Comparison of films that contain zirconium by mean nearest-neighbour distance, work function and density of states near the Fermi level

The mean nearest-neighbour distance, work function and density of states near the Fermi level of 16 films that contain zirconium follow, all computed in the unnamed code with PBEsol.

```
crystal            crystal structure                     film  mean nearest-neighbour distance (Å)  work function (eV)  DOS within 0.2 eV of the Fermi level (states/eV per atom)
ZrB2(10-11)                   P6/mmm                    8.6 Å                               2.0045                 4.2                                                        0.3
Zr2NbC2N(10-10)                P-3m1                   11.2 Å                               2.1672                 3.7                                                        0.4
ZrTi3B2C2(100)                     –   9 Å, Zr at the surface                               2.0159                 3.1                                                        0.4
Zr3Co2PtB3C3(100)                  –  10 Å, Pt at the surface                               1.8210                 4.6                                                        0.4
Zr3C2N(10-10)                  P-31m                   14.6 Å                               2.2387                 3.3                                                        0.4
ZrWC2(11-20)                       –    9 Å, W at the surface                               2.1334                 3.9                                                        0.5
ZrTi2N3(10-10)                 P-3m1                    8.0 Å                               2.0168                 4.1                                                        0.5
ZrNbN2(11-20)                  P-6m2                    9.1 Å                               2.1335                 3.8                                                        0.6
ZrPtGe2(010)                  Pmn2_1                    6.2 Å                               2.5954                 4.0                                                        0.6
Zr3Hf4TiSi8(001)                   –  12 Å, Ti at the surface                               2.5369                 3.5                                                        0.6
ZrCo6Si6(10-11)               P6/mmm                   11.0 Å                               2.3278                 5.0                                                        0.7
ZrHfTi2N2(100)                  Cmmm                   10.4 Å                               2.1101                 3.6                                                        0.7
ZrHfN(100)                      Cmmm                   11.2 Å                               2.2058                 3.6                                                        0.7
Zr2N(100)                     rutile                   13.4 Å                               2.2272                 3.3                                                        0.8
Zr2S(11-20)                CdI2 type                   10.6 Å                               2.4940                 3.4                                                        0.9
ZrHfSn(10-10)                  P-62m                    6.7 Å                               2.8931                 4.0                                                        1.4
```

Across the table, densities of states near the Fermi level and mean nearest-neighbour distances mostly rise together. Exceptions exist, among them ZrHfTi2N2(100) and Zr3C2N(10-10). The density of states near the Fermi level of ZrHfTi2N2(100) is higher (0.7 states/eV per atom versus 0.4 states/eV per atom), while its mean nearest-neighbour distance is smaller (2.1101 Å versus 2.2387 Å). A further exception involves Zr2N(100) and ZrPtGe2(010). Of the two, Zr2N(100) has the higher density of states near the Fermi level (0.8 states/eV per atom versus 0.6 states/eV per atom) and yet the smaller mean nearest-neighbour distance (2.2272 Å versus 2.5954 Å). Of all entries, ZrHfSn(10-10) has the largest mean nearest-neighbour distance, 2.8931 Å, and Zr3Co2PtB3C3(100) the smallest, 1.8210 Å.